### Computed maximum atomic spin moment and density of states near the Fermi level of point defects in crystals that contain manganese

This table holds maximum atomic spin moment and density of states near the Fermi level of 14 point defects in crystals that contain manganese. None of it is measured. I calculated everything with PBEsol in SIESTA 5.4.2. Before computing the values, I relaxed the structures with PBE.

```
crystal      crystal structure                                                              defect  max. spin moment of an atom (μB)  DOS within 0.4 eV of the Fermi level (states/eV per atom)
MnTe                 NiAs type  Zn-doped, −3% biaxial strain in the (0001) plane, cell of 36 atoms                              4.09                                                       0.21
MnCrO4                    Cmmm                                 Mn-on-Cr antisite, cell of 24 atoms                              2.51                                                       0.35
MnAlAu2                Heusler                                        Au vacancy, cell of 31 atoms                              3.99                                                       0.41
MnBe4Ru                 P6_3mc                                 Be-on-Ru antisite, cell of 36 atoms                              2.53                                                       0.41
Mn2Al5                  P4/mbm                                                            12.5% Zn                              1.99                                                       0.49
Mn2BiSb                  P-6m2                                                              25% Pb                              3.60                                                       0.56
Mg2Mn2N                   Cmmm                                          Cu-doped, cell of 30 atoms                              3.84                                                       0.62
Mn3NiTe4                  P2/m                                                              25% Sb                              3.89                                                       0.68
CsMn2P2                 I4/mmm                                                              10% Cu                              2.26                                                       0.70
BaMn2As2                I4/mmm                                          Pb-doped, cell of 25 atoms                              2.34                                                       0.78
MnNi6Se8                 Fm-3m                          Se vacancy (5-fold site), cell of 29 atoms                              3.14                                                       0.83
Mn3Co3Pt2                 P4mm                                                              25% Au                              3.69                                                       1.03
Mn2FeCo3Ni6               Pmm2                                                            16.7% Li                              3.19                                                       1.10
Mn2Co21B6                Fm-3m                  Mn-on-Co antisite (12-fold site), cell of 29 atoms                              2.84                                                       1.23
```

The Mn-on-Co antisite in Mn2Co21B6 has the highest density of states near the Fermi level in the table, 1.23 states/eV per atom. Zn-doped MnTe has the lowest, 0.21 states/eV per atom. The density of states near the Fermi level and the maximum atomic spin moment show no clear connection here. Mean density of states near the Fermi level: 1.12 states/eV per atom for the 3 crystals that contain cobalt, 0.55 states/eV per atom for the rest.